### The ionisation energy, minimum direct gap and surface energy of films with (0001) faces

We have now completed PBE calculations in VASP for 10 films with (0001) faces, and the table below gives the resulting ionisation energy, minimum direct gap and surface energy for each of them.

```
crystal         crystal structure    film  ionisation energy (eV)  minimum direct gap (eV)  surface energy (J/m²)
GeO2(0001)                 P3_121  11.6 Å                   8.306                     3.51                  0.426
Li3Sb(0001)              P6_3/mmc   4.2 Å                   3.054                     1.25                  0.384
SnO2(0001)                 P3_221  12.8 Å                   7.366                     1.45                  0.315
Al2O3(0001)                  R-3c   8.7 Å                   6.506                     4.70                  1.548
CaMg2Bi2(0001)              P-3m1   7.6 Å                   3.926                     0.57                  0.480
HfC(0001)                P6_3/mmc   4.6 Å                   3.787                     1.04                  1.565
MgTiO3(0001)                  R-3  18.7 Å                   4.277                     2.29                  1.770
CaMg2Sb2(0001)              P-3m1   7.6 Å                   4.035                     1.57                  0.512
Na3Sb(0001)              P6_3/mmc  19.1 Å                   2.843                     0.49                  0.257
K3P(0001)                P6_3/mmc  10.1 Å                   2.101                     0.35                  0.208
```

In most cases, the crystals whose ionisation energy is higher are also those whose minimum direct gap is larger. This tendency does not hold everywhere. SnO2(0001) has a higher ionisation energy than MgTiO3(0001) (7.366 eV against 4.277 eV), yet its minimum direct gap of 1.45 eV is smaller than the 2.29 eV of MgTiO3(0001).